# Calculated effective electron mass and effective hole mass of sheets that contain tin

Listed: effective electron mass and effective hole mass of 8 sheets that contain tin. All values were calculated with rev-vdW-DF2 in VASP.

| crystal | form | electron mass (mₑ) | hole mass (mₑ) |
|---|---|---|---|
| Sn4Te2SeS | single layer | 0.19 | 0.33 |
| SnSeS | single layer | 0.35 | 0.35 |
| PtSnSe4 | single layer | 0.44 | 0.42 |
| GeSnSeS | 3 layers | 0.48 | 0.46 |
| MnSnP2S6 | single layer | 5.63 | 0.78 |
| SnO | single layer | 0.55 | 0.99 |
| SnS2 | 3 layers | 0.40 | 1.96 |
| SnO2 | 2 layers | 0.30 | 4.97 |

In this set, the effective electron mass and the effective hole mass appear unrelated. MnSnP2S6 has the largest effective electron mass (5.63 mₑ) and Sn4Te2SeS the smallest effective electron mass (0.19 mₑ).